### Calculated work function and maximum atomic spin moment of films with (110) faces

We look at the work function and maximum atomic spin moment of 19 films with (110) faces. The numbers are calculated, not measured. The method is WC, and the program is SIESTA 5.4.2. Before these calculations, all structures had been relaxed with PBEsol.

```
crystal,crystal structure,film,work function (eV),max. spin moment of an atom (μB)
Fe2PdPt(110),Pmmm,4.3 Å,4.868,3.07
Ni3Pd(110),Pmmm,6.2 Å,4.997,0.79
NiCu(110),C2/m,9.5 Å,4.330,0.55
Fe5CoNi4(110),P2/m,8.5 Å,4.173,3.10
MnNi(110),CsCl type,16.3 Å,4.492,3.77
FePt(110),P4/mmm,11.4 Å,4.851,3.17
NiPt(110),P4/mmm,5.7 Å,5.302,0.84
CoNiPd2(110),Pmm2,4.3 Å,5.022,2.03
CoNi2Cu(110),Pmm2,6.0 Å,5.083,1.77
Fe3Si(110),Fm-3m,7.8 Å,4.653,2.67
FeNi2(110),I4/mmm,5.2 Å,4.623,3.10
VAlCo2(110),Heusler,6.0 Å,4.555,0.22
AlCoCu(110),I4mm,6.0 Å,4.680,0.96
V2FeRu(110),P4/mmm,8.3 Å,4.452,1.40
Fe5Co4Ni(110),P4/mmm,7.9 Å,4.658,3.00
Mn2Fe2Co(110),C2/m,11.1 Å,4.089,2.75
CoNi3B2(110),Fmm2,7.2 Å,4.670,1.05
Fe2Ni3Pt(110),P4/mmm,5.4 Å,4.630,3.09
AlFeCo2(110),Heusler,6.0 Å,4.649,2.76
```

MnNi(110) has the largest maximum atomic spin moment here, 3.77 μB. VAlCo2(110) has the smallest, 0.22 μB. For these crystals, the maximum atomic spin moment and the work function appear unrelated. Among the crystals that contain iron, 10 in all, the mean maximum atomic spin moment is 2.81 μB. Among the remaining ones it is 1.33 μB.